For this exercise, the volume per atom and maximum zone-centre phonon frequency without LO shift of 12 crystals that contain antimony were calculated with MACE-MPA-0, using MACE 0.3.16, and collected in the table below.

| crystal | volume per atom (Å³) | max. phonon at Γ, no LO shift (cm⁻¹) |
|---|---|---|
| Ga2In2Sb3As (R3m) | 31.350 | 215 |
| In5B2Sb7 (R3m) | 31.024 | 470 |
| AlGaSb4As6 (P3m1) | 31.021 | 358 |
| AlGa3InSb5 (Imm2) | 30.981 | 287 |
| AlIn3SbP3 (R3m) | 27.080 | 363 |
| Ag6SbPSe6 (R3) | 25.464 | 293 |
| KNi2Sb2P2 (Immm) | 22.955 | 313 |
| InBSbP (R3m) | 22.326 | 520 |
| Ba2Au3Sb3O8 (R32) | 16.933 | 347 |
| InB5Sb4N2 (P3m1) | 16.650 | 900 |
| K2SrSb2O7 (I4/mmm) | 15.023 | 694 |
| TaPb2SbO6 (P4/mmm) | 14.842 | 672 |

In this set, the volume per atom ranged from 14.842 Å³ for TaPb2SbO6 to 31.350 Å³ for Ga2In2Sb3As. As a rule, though not without exceptions, the crystals with the higher maximum zone-centre phonon frequency without LO shift were those with the smaller volume per atom. For In5B2Sb7 compared with Ag6SbPSe6, the tendency was reversed. The maximum zone-centre phonon frequency without LO shift was 470 cm⁻¹ against 293 cm⁻¹, while the volume per atom was 31.024 Å³ against 25.464 Å³, so In5B2Sb7 had the higher maximum zone-centre phonon frequency without LO shift and still the larger volume per atom. We split the table into the 3 crystals that contain oxygen and the others. The mean volume per atom was 15.599 Å³ for the first group and 26.539 Å³ for the second.